### Values of formation energy, minimum optical phonon frequency and mean nearest-neighbour distance in crystals that contain beryllium

The table covers 11 crystals that contain beryllium. Their formation energy, minimum optical phonon frequency and mean nearest-neighbour distance were obtained from calculations with SevenNet-l3i5 in SevenNet. Unlike the other columns, the mean atomic mass does not come from the calculations but from the formula.

| crystal | structure | formation energy (eV/atom) | min. optical phonon at Γ (cm⁻¹) | mean nearest-neighbour distance (Å) | mean atomic mass (u) |
|---|---|---|---|---|---|
| NaBe2BO3F2 | R32 | -2.80 | -73 | 1.59 | 15 |
| BeAu4O6 | R-3m | -0.30 | -206 | 1.99 | 81 |
| BeAg4O6 | R-3m | -0.28 | -294 | 2.00 | 49 |
| ZnBe2Cl6 | C222 | -1.27 | -68 | 2.06 | 33 |
| ZnBe2Br6 | C222 | -0.98 | -39 | 2.24 | 63 |
| MgBeSi2As4 | I-4 | -0.23 | 80 | 2.36 | 49 |
| BePbSeS | Pmm2 | -0.55 | 58 | 2.37 | 82 |
| Y2BeAs2Te | P-6m2 | -0.86 | 42 | 2.50 | 77 |
| Be4HgTe5 | I-4m2 | -0.32 | 27 | 2.51 | 87 |
| BeHg2Te2Se | I-4m2 | -0.23 | 24 | 2.61 | 124 |
| K4BeP2 | R-3m | -0.41 | 58 | 2.74 | 32 |

Of all entries, the minimum optical phonon frequency is highest for MgBeSi2As4, at 80 cm⁻¹, and lowest for BeAg4O6, at -294 cm⁻¹. Where the minimum optical phonon frequency is higher, the mean nearest-neighbour distance is usually larger too. Compare MgBeSi2As4 and BeHg2Te2Se: minimum optical phonon frequency 80 cm⁻¹ and 24 cm⁻¹, mean nearest-neighbour distance 2.36 Å and 2.61 Å. Despite the higher minimum optical phonon frequency, MgBeSi2As4 has the smaller mean nearest-neighbour distance. NaBe2BO3F2 versus BeAg4O6 is a further counterexample: the minimum optical phonon frequency is higher for NaBe2BO3F2 (-73 cm⁻¹ against -294 cm⁻¹), whereas the mean nearest-neighbour distance is smaller for NaBe2BO3F2 (1.59 Å against 2.00 Å). In the phonon table, a negative frequency stands for an imaginary one, which means that the structure is not stable in this form.